# Maximum atomic spin moments for a set of crystals of space group Pnma that contain oxygen

We calculated the maximum atomic spin moments of 10 crystals of space group Pnma that contain oxygen with r2SCAN, using VASP, and collected the results in the table below. For the structures, we relied on a prior relaxation with PBE+U. The mean atomic mass in the table comes straight from the formula, not from the calculations. These results do not tell us which of the crystals can be made. Some of them exist only on paper.

| crystal | mean atomic mass (u) | max. spin moment of an atom (μB) |
|---|---|---|
| LiCrPO4 | 22.0 | 3.73 |
| TaVO5 | 44.6 | 0.00 |
| FeRhO3 | 41.4 | 3.97 |
| MnReO5 | 45.9 | 3.68 |
| CrCoGeO4 | 35.4 | 3.63 |
| ZnCoGeO4 | 37.3 | 2.70 |
| TiTlFeO4 | 53.2 | 4.09 |
| MnCoAgO4 | 40.8 | 2.65 |
| MgVCoO4 | 28.3 | 2.59 |
| MnPdBO4 | 33.7 | 3.94 |

The maximum atomic spin moment does not follow the mean atomic mass in any obvious way here. Looking at the maximum atomic spin moment, TiTlFeO4 comes out on top with 4.09 μB, and TaVO5 comes last with 0.00 μB.